Computed elastic constant C11, elastic constant C13, volume per atom and shear modulus of selected crystals that contain magnesium

Calculated values of elastic constant C11, elastic constant C13, volume per atom and shear modulus are given below for 13 crystals that contain magnesium. All were obtained with vdW-DF-cx in SIESTA.

| crystal | structure | C11 (GPa) | C13 (GPa) | volume per atom (Å³) | shear modulus (GPa) |
|---|---|---|---|---|---|
| Na2MgHg | P6_3/mmc | 38.5 | 17.3 | 25.19 | 6.63 |
| MgI2 | CdI2 type | 49.5 | 7.5 | 34.14 | 11.75 |
| Mg2PI | R3m | 60.7 | 9.8 | 30.52 | 8.49 |
| Mg2PBr | R3m | 63.3 | 13.3 | 27.92 | 9.93 |
| MgSe | wurtzite | 65.9 | 33.4 | 27.05 | 14.20 |
| MgCl2 | CdI2 type | 66.2 | 6.0 | 22.57 | 13.20 |
| Mg2PCl | R3m | 68.9 | 16.8 | 25.80 | 9.95 |
| MgZnSe2 | P3m1 | 76.8 | 35.6 | 25.20 | 16.94 |
| MgS | P6_3mc | 79.0 | 38.6 | 23.42 | 17.79 |
| MgHgS2 | R3m | 82.4 | 42.1 | 24.60 | 13.20 |
| MgZn4Se2S3 | R3m | 100.6 | 37.5 | 22.06 | 23.44 |
| MgCdSe2 | R-3m | 120.5 | 45.8 | 21.93 | 38.41 |
| MgZnSe2 | R-3m | 126.1 | 40.4 | 20.04 | 36.49 |

The highest shear modulus in the table is found for MgCdSe2 (38.41 GPa), the lowest for Na2MgHg (6.63 GPa). The elastic constant C11 and the shear modulus tend to rise together, with a higher elastic constant C11 usually accompanied by a higher shear modulus.

An exception is seen for Mg2PBr and MgI2: Mg2PBr has the higher elastic constant C11 of the two (63.3 GPa against 49.5 GPa), yet its shear modulus is lower (9.93 GPa against 11.75 GPa). Averaged over the 5 crystals that contain selenium, the shear modulus is 25.90 GPa. For the remaining crystals the average is 11.37 GPa.